For 10 point defects in crystals that contain magnesium, substitution energy and maximum atomic spin moment were computed with r2SCAN, using VASP 6.6.1, and are collected below.

```
crystal,crystal structure,defect,substitution energy (eV),max. spin moment of an atom (μB)
Mg3Nb6O11,P-3m1,"Ti-doped, cell of 40 atoms",-0.629,0.3
MgMn,CsCl type,"Zn-doped, cell of 32 atoms",-0.054,4.1
Mg4TeS3,Pm,"Br-doped, cell of 32 atoms",0.672,0.1
Mg2SnSe3,Immm,"Bi-doped, cell of 30 atoms",1.293,0.3
MgSiP2,I-42d,"Ge-doped, cell of 40 atoms",2.043,0.3
Ca3LiMgB3N6,R-3m,"C-doped, cell of 28 atoms",4.180,0.3
MgTe,wurtzite,"Mo-doped, cell of 48 atoms",4.260,3.1
MgInAg2F7,Imma,"Hg-doped, cell of 44 atoms",5.095,0.4
MgScGaO4,R3m,"Au-doped, cell of 28 atoms",7.870,0.5
Mg2SiO4,P-3m1,"Bi-doped, cell of 42 atoms",8.245,0.3
```

Knowing the substitution energy of a crystal here says little about its maximum atomic spin moment. At the top of the range sits Bi-doped Mg2SiO4, with a substitution energy of 8.245 eV. Ti-doped Mg3Nb6O11 is at the bottom with -0.629 eV.